# Computed volume per atom and density in crystals of space group R3m that contain selenium

For 11 crystals of space group R3m that contain selenium, the volume per atom and density were calculated with r2SCAN in VASP 6.6.1, and the results are collected in the table. Mean atomic masses are given for reference. They follow from the chemical formulas and are not results of the calculations.

| crystal | mean atomic mass (u) | volume per atom (Å³) | density (g/cm³) |
|---|---|---|---|
| KSe3Br | 71.2 | 35.3 | 3.349 |
| MgCd3SeS3 | 67.1 | 25.5 | 4.364 |
| ZnAlAsSe | 61.6 | 22.8 | 4.492 |
| SnSeS | 76.6 | 25.4 | 4.998 |
| InCdSbSe | 107.0 | 32.2 | 5.513 |
| ZnCd3Te3Se | 108.0 | 31.9 | 5.620 |
| CuGeSbSe | 84.2 | 24.5 | 5.718 |
| GeSnTeSe | 99.5 | 28.2 | 5.867 |
| AlHgAsSe | 95.4 | 25.7 | 6.167 |
| SnPbSeS | 109.2 | 26.8 | 6.779 |
| CdHg3Se4 | 128.8 | 29.5 | 7.249 |

The highest density in the table belongs to CdHg3Se4 (7.249 g/cm³), the lowest to KSe3Br (3.349 g/cm³). There is a tendency for a higher mean atomic mass to go with a higher density. ZnCd3Te3Se and AlHgAsSe go against this tendency. The mean atomic mass of ZnCd3Te3Se is higher (108.0 u against 95.4 u), while its density is lower: 5.620 g/cm³ against 6.167 g/cm³. ZnCd3Te3Se is less dense than AlHgAsSe even though its atoms are heavier. The reason is the volume per atom, which is 31.9 Å³ for ZnCd3Te3Se and 25.7 Å³ for AlHgAsSe. Since density is mean atomic mass divided by this volume, the larger volume outweighs the heavier atoms.